Results for crystals of three elements: bulk modulus and band gap

Calculations with PBEsol in the unnamed code gave the bulk modulus and band gap shown below for 9 crystals of three elements. The column for mean atomic mass follows directly from each formula and involves no calculation of the crystal.

```
crystal	structure	bulk modulus (GPa)	mean atomic mass (u)	band gap (eV)
Rb2Pt3S4	Fmmm	21	98	1.4
Bi2Te2S	R3m	32	141	0.6
CsSrF3	cubic perovskite	44	56	6.3
TlCdF3	cubic perovskite	67	75	3.6
CdSiAs2	I-42d	67	73	0.6
SrMgF4	Cmc2_1	67	31	6.7
Sc2InC	P6_3/mmc	90	54	0.0
ErVO4	I4_1/amd	134	47	0.5
LuAsO4	I4_1/amd	142	52	3.8
```

The band gap ranges from 0.0 eV for Sc2InC to 6.7 eV for SrMgF4. The band gap does not follow the mean atomic mass in any clear way here. Mean band gap: 5.5 eV for the 3 crystals that contain fluorine, 1.1 eV for the rest.